For 11 films that contain titanium, the surface energy and mean nearest-neighbour distance were calculated with PET-MAD-S 1.6 in UPET and are given in the table.

| crystal | crystal structure | film | surface energy (J/m²) | mean nearest-neighbour distance (Å) |
|---|---|---|---|---|
| TiCu4S4(001) | I-42m | 21.4 Å | 0.3 | 2.2998 |
| Zr2TiN3(10-10) | P-3m1 | 5.5 Å | 2.6 | 2.0480 |
| HfTi2CN2(010) | Immm | 8.8 Å | 1.5 | 2.1135 |
| ZrTiCS(11-20) | R3m | 8.4 Å | 2.2 | 2.2311 |
| Ti3CN2(001) | Immm | 4.5 Å | 3.3 | 2.0725 |
| TiW2CN2(11-20) | P-6m2 | 5.7 Å | 3.3 | 2.0554 |
| HfTiSi4(110) | F222 | 6.3 Å | 2.3 | 2.4898 |
| Ti2CN(10-10) | R-3m | 4.3 Å | 3.6 | 1.9625 |
| TiAl2(010) | Pmmn | 7.5 Å | 1.6 | 2.7399 |
| HfTiN2(10-10) | P-3m1 | 8.9 Å | 2.7 | 2.0659 |
| Ti3Sn(0001) | P6_3/mmc | 7.0 Å | 1.7 | 2.8616 |

Ti2CN(10-10) has the highest surface energy in the set, 3.6 J/m², while TiCu4S4(001) has the lowest surface energy, 0.3 J/m². In general, the surface energy is lower where the mean nearest-neighbour distance is larger. HfTiSi4(110) and HfTi2CN2(010) are one exception to this tendency: HfTiSi4(110) has the larger mean nearest-neighbour distance (2.4898 Å against 2.1135 Å), yet its surface energy is higher (2.3 J/m² against 1.5 J/m²). The 6 crystals that contain nitrogen have a mean surface energy of 2.8 J/m². The others have a mean surface energy of 1.6 J/m².